**Crystals of space group Cmcm: density of states near the Fermi level and Fermi velocity**

Calculations with PBE, performed in GPAW, provide the density of states near the Fermi level and Fermi velocity of 10 crystals of space group Cmcm, which are shown in the table. The crystal structures were relaxed beforehand with a different method, PBEsol. The column for mean atomic mass comes from the chemical formula alone and not from the calculations.

| crystal | DOS within 0.2 eV of the Fermi level (states/eV per atom) | mean atomic mass (u) | mean Fermi velocity (×10⁵ m/s) |
|---|---|---|---|
| ZrNi | 0.7 | 74.96 | 3.151 |
| CoB | 0.3 | 34.87 | 3.206 |
| BaPb | 0.4 | 172.26 | 3.799 |
| ZrAl | 0.7 | 59.10 | 3.965 |
| VB | 0.3 | 30.88 | 3.986 |
| SrPb | 0.4 | 147.41 | 4.484 |
| NiB | 0.3 | 34.75 | 4.835 |
| ZrSi | 0.3 | 59.65 | 4.891 |
| NbB | 0.2 | 51.86 | 5.953 |
| TaB | 0.2 | 95.88 | 6.642 |

The Fermi velocity ranges from 3.151 ×10⁵ m/s for ZrNi to 6.642 ×10⁵ m/s for TaB. In general, the Fermi velocity is lower where the density of states near the Fermi level is higher, with some exceptions. Not every pair follows this rule. With 0.4 states/eV per atom against 0.3 states/eV per atom, SrPb has a higher density of states near the Fermi level than CoB, but its Fermi velocity is higher: 4.484 ×10⁵ m/s compared with 3.206 ×10⁵ m/s. In the series VB 3.986 ×10⁵ m/s, NbB 5.953 ×10⁵ m/s, TaB 6.642 ×10⁵ m/s, only one element changes, moving down a group of the periodic table, and the Fermi velocity rises at each step.